# Calculated density of states near the Fermi level and work function of films with (111) faces

The following table gives density of states near the Fermi level and work function for each of 8 films with (111) faces, as calculated at the PBE level in GPAW with local orbitals. Structural relaxation had been done separately, with PBEsol, prior to the calculations reported here.

```json
[
  {"crystal": "Co(111)", "crystal structure": "fcc", "film": "4.0 Å", "DOS within 0.2 eV of the Fermi level (states/eV per atom)": 0.82, "work function (eV)": 3.3},
  {"crystal": "Nb(111)", "crystal structure": "–", "film": "8 Å, Nb at the surface", "DOS within 0.2 eV of the Fermi level (states/eV per atom)": 1.28, "work function (eV)": 3.8},
  {"crystal": "Mg6Sc5In9(111)", "crystal structure": "–", "film": "13 Å, Mg at the surface", "DOS within 0.2 eV of the Fermi level (states/eV per atom)": 0.80, "work function (eV)": 3.8},
  {"crystal": "Ta2Nb7(111)", "crystal structure": "–", "film": "8 Å, Ta at the surface", "DOS within 0.2 eV of the Fermi level (states/eV per atom)": 1.24, "work function (eV)": 3.8},
  {"crystal": "ScIn3(111)", "crystal structure": "–", "film": "13 Å, In at the surface", "DOS within 0.2 eV of the Fermi level (states/eV per atom)": 0.55, "work function (eV)": 4.0},
  {"crystal": "Sc5Ga6In9(111)", "crystal structure": "–", "film": "13 Å, Ga at the surface", "DOS within 0.2 eV of the Fermi level (states/eV per atom)": 0.48, "work function (eV)": 4.0},
  {"crystal": "Sc5Al6In9(111)", "crystal structure": "–", "film": "13 Å, Al at the surface", "DOS within 0.2 eV of the Fermi level (states/eV per atom)": 0.51, "work function (eV)": 4.1},
  {"crystal": "Cu(111)", "crystal structure": "fcc", "film": "8.2 Å", "DOS within 0.2 eV of the Fermi level (states/eV per atom)": 0.30, "work function (eV)": 4.5}
]
```

The highest density of states near the Fermi level in the table belongs to Nb(111), at 1.28 states/eV per atom, and the lowest to Cu(111), at 0.30 states/eV per atom. When the crystals are compared pairwise, the one with the higher density of states near the Fermi level mostly has the smaller work function. Against this trend, Nb(111) has a higher density of states near the Fermi level than Co(111) (1.28 states/eV per atom versus 0.82 states/eV per atom), and still the work function of Nb(111) is larger: 3.8 eV against 3.3 eV. The mean density of states near the Fermi level is 0.91 states/eV per atom for the crystals outside the group of 4 that contain indium, and 0.58 states/eV per atom within that group.